A comparison of band gaps for crystals that contain arsenic

The 12 crystals that contain arsenic in the table below are compared by their band gaps, which were computed with VASP at the HSE06 level. The geometries were not relaxed as part of these calculations, but had been relaxed beforehand with PBE. The column for mean atomic mass follows from the formula alone and is therefore not a calculated result.

| crystal | structure | mean atomic mass (u) | band gap (eV) |
|---|---|---|---|
| MgSn5As4 | P-42m | 92 | 0.00 |
| TaNb3As2P2 | Cm | 84 | 0.00 |
| Rb3As5O9 | P31m | 46 | 4.23 |
| Ga2AsP | P-4m2 | 61 | 1.70 |
| Al3As2P | P3m1 | 44 | 2.10 |
| Ga2BiAs | P-4m2 | 106 | 0.00 |
| Al4SbAsP2 | Cm | 46 | 1.49 |
| KMg2AsS | I-4m2 | 39 | 1.73 |
| Al4AsP3 | R3m | 34 | 2.04 |
| Al3Sb2As | I-4m2 | 67 | 1.58 |
| Al2Ga3As3N2 | R3m | 52 | 0.00 |
| ScGa2B3As6 | P3m1 | 56 | 0.00 |

If the table is split into the 4 crystals that contain gallium and the others, the mean band gap is 0.42 eV for the first group and 1.65 eV for the second. Crystals with a larger band gap tend to have a lower mean atomic mass, although this is a general tendency and not a strict rule. Al3Sb2As does not follow this trend, however: its band gap is larger than that of Al2Ga3As3N2 (1.58 eV against 0.00 eV), yet its mean atomic mass, 67 u, is higher than the 52 u of Al2Ga3As3N2.